# Summary of density, elastic constant C12, minimum optical phonon frequency and volume per atom for crystals that contain sulfur

Listed below are 17 crystals that contain sulfur together with their density, elastic constant C12, minimum optical phonon frequency and volume per atom. Each value comes from a calculation with PET-MAD-S 1.6 in UPET 0.3.1.

| crystal | structure | density (g/cm³) | C12 (GPa) | min. optical phonon at Γ (cm⁻¹) | volume per atom (Å³) |
|---|---|---|---|---|---|
| Ga2TeS2 | I4/mmm | 5.481 | 167.18 | 46.2 | 20.07 |
| HfSiS | P4/nmm | 7.976 | 89.91 | 102.5 | 16.56 |
| HfBeAg2S4 | I-42m | 5.212 | 63.62 | 41.8 | 21.17 |
| ReWS6 | P4/mmm | 4.670 | 62.20 | −126.5 | 25.00 |
| Ga2CS | R3m | 4.764 | 60.80 | 108.2 | 15.99 |
| AlCuSeS | R3m | 4.169 | 58.90 | 60.5 | 20.07 |
| LiSbS2 | R3m | 3.209 | 57.63 | 105.7 | 24.95 |
| ZnBeS2 | P3m1 | 3.381 | 57.00 | 112.3 | 17.01 |
| AlGaAg2S4 | I-4 | 4.274 | 55.42 | 42.5 | 21.40 |
| Mg2ZnCdS4 | I-42m | 3.279 | 55.41 | 81.8 | 22.45 |
| CsW2S6 | Fd-3m | 4.736 | 51.47 | −138.9 | 27.00 |
| Hg4Te2SeS | P3m1 | 7.659 | 35.48 | 14.7 | 31.67 |
| Hg5SeS4 | I-4m2 | 7.487 | 34.43 | 18.8 | 26.84 |
| Ga2CuPS2 | I-4m2 | 4.292 | 32.59 | 76.8 | 19.22 |
| Pb5SeS4 | R-3m | 7.559 | 31.57 | 29.8 | 27.31 |
| Sn2Pb3Se3S2 | R-3m | 6.975 | 29.62 | 11.0 | 27.62 |
| Sr6GeSN2 | P4/mmm | 4.134 | 28.71 | −67.2 | 26.45 |

Of the crystals in the table, ZnBeS2 has the highest minimum optical phonon frequency, at 112.3 cm⁻¹, and CsW2S6 has the lowest, at −138.9 cm⁻¹. The minimum optical phonon frequency and the volume per atom mostly move in opposite directions. A crystal with a higher minimum optical phonon frequency usually has a smaller volume per atom. Compare LiSbS2 and Ga2TeS2: the minimum optical phonon frequency is higher for LiSbS2 (105.7 cm⁻¹ as opposed to 46.2 cm⁻¹), yet the volume per atom of LiSbS2 is larger, at 24.95 Å³ against 20.07 Å³. The same departure from the tendency is seen for Pb5SeS4 relative to ReWS6. Pb5SeS4 has a higher minimum optical phonon frequency, 29.8 cm⁻¹ as opposed to −126.5 cm⁻¹. Its volume per atom is nevertheless larger, at 27.31 Å³ compared with 25.00 Å³ for ReWS6.

The phonon table lists imaginary frequencies as negative numbers. A structure with one or more of them is not stable in the form shown.